Calculated refractive index at 589 nm and extinction coefficient at 589 nm of crystals of space group I-42m

We computed the refractive index at 589 nm and extinction coefficient at 589 nm of 10 crystals of space group I-42m at the r2SCAN (shifted to the HSE06 gap) level in VASP, and the table gathers the values.

```
crystal     refractive index at 589 nm  extinction coefficient at 589 nm
Zr3HfO8                           2.18                             0.000
Li2GaInS4                         2.25                             0.000
ZnCu2GeS4                         2.96                             0.176
GaInAg2S4                         2.59                             0.182
ZnBeSi2As4                        3.50                             0.198
GaInCu2S4                         2.77                             0.243
Cu2HgGeS4                         3.13                             0.388
ZnBeSn2As4                        4.06                             0.477
ZnCu2GeSe4                        3.26                             0.892
CdCu2GeSe4                        3.48                             0.917
```

As a rule, though not a strict one, the refractive index at 589 nm increases along with the extinction coefficient at 589 nm. One departure concerns Cu2HgGeS4 and ZnBeSi2As4. With 0.388, Cu2HgGeS4 has a higher extinction coefficient at 589 nm than ZnBeSi2As4 with 0.198, but its refractive index at 589 nm is lower: 3.13 compared with 3.50. Averaged over the 4 crystals that contain germanium, the extinction coefficient at 589 nm is 0.593. For the remaining crystals it is 0.183.